### Crystals of two elements: calculated Fermi velocities

For 11 crystals of two elements, the table gives the Fermi velocities as we calculate them with LDA, using FLEUR MaX-R8.1. We add the mean atomic mass from the formula. It is not a result of the calculations.

```
crystal   structure  mean Fermi velocity (×10⁵ m/s)  mean atomic mass (u)
Li3Cd         Fm-3m                             7.8                    33
Mg3Cd    Cu3Au type                            10.6                    46
Li3Au         Fm-3m                             7.2                    54
LiZn           R-3m                            10.1                    36
ScSb      rock salt                             7.0                    83
CeTe      CsCl type                             1.0                   134
NbP       rock salt                             6.9                    62
LaY         WC type                             2.7                   114
SiSn      CsCl type                            13.6                    73
LiZn          Fd-3m                            10.3                    36
ZnTe      rock salt                             6.9                    96
```

The Fermi velocity ranges from 1.0 ×10⁵ m/s for CeTe to 13.6 ×10⁵ m/s for SiSn. As a tendency, the table pairs a higher mean atomic mass with a lower Fermi velocity. SiSn and Li3Cd go against this tendency. The mean atomic mass of SiSn is higher (73 u against 33 u), yet its Fermi velocity is higher (13.6 ×10⁵ m/s against 7.8 ×10⁵ m/s).